Computed Debye temperature and longitudinal speed of sound for crystals that contain scandium

The table lists the Debye temperature and longitudinal speed of sound of 7 crystals that contain scandium, as calculated with r2SCAN in GPAW 26.7.0.

\begin{tabular}{lrr}
\hline
crystal & elastic Debye temperature (K) & longitudinal speed of sound (km/s) \\
\hline
ScNiP (half-Heusler) & 532 & 7.02 \\
ScMnS2 (P4/mmm) & 451 & 6.43 \\
ScCo (CsCl type) & 465 & 6.19 \\
ScNiBi (half-Heusler) & 324 & 4.58 \\
Sc3MnS4 (Pm-3m) & 495 & 6.87 \\
LiScRhSb (F-43m) & 378 & 5.27 \\
ScS (rock salt) & 514 & 7.15 \\
\hline
\end{tabular}

Where the Debye temperature is higher, the longitudinal speed of sound is usually higher too. An exception is seen for ScNiP and ScS: ScNiP has the higher Debye temperature of the two (532 K against 514 K), yet its longitudinal speed of sound is lower (7.02 km/s against 7.15 km/s). ScNiP shows the highest Debye temperature of the table and ScNiBi the lowest.